This table reports calculated change in volume per atom and maximum gap near the Fermi level for 10 point defects in crystals that contain arsenic. The calculations used PBEsol in VASP.

| crystal | crystal structure | defect | change in volume (%) | max. gap near the Fermi level (eV) |
|---|---|---|---|---|
| AlB2AsP2 | Imm2 | Si-doped, cell of 30 atoms | -0.97 | 0.214 |
| AlInSbAs | Pmm2 | 12.5% Ge | 0.03 | 0.216 |
| Al3Sb2As | P3m1 | 6.25% Si | -1.23 | 0.244 |
| Ga2InAs2P | Imm2 | 10% S | 0.46 | 0.395 |
| LiBeAs | P4/nmm | Sn-doped, cell of 24 atoms | 2.35 | 0.401 |
| GaAlAs2 | R3m | In-doped, cell of 28 atoms | 1.48 | 0.673 |
| Al5SbAs2P2 | Imm2 | Ge-doped, cell of 30 atoms | 0.88 | 0.782 |
| AlGa2As2P | P3m1 | 12.5% Si | -0.02 | 0.874 |
| Al5AsP4 | I-4m2 | S-doped, cell of 30 atoms | -0.61 | 1.366 |
| AlAs | wurtzite | Zn-doped, cell of 36 atoms | -0.21 | 1.605 |

Sorting the crystals by change in volume per atom does not produce any clear ordering in maximum gap near the Fermi level. Sn-doped LiBeAs has the largest change in volume per atom in the table (2.35 %), and Al3Sb2As with 6.25% Si the smallest change in volume per atom (-1.23 %).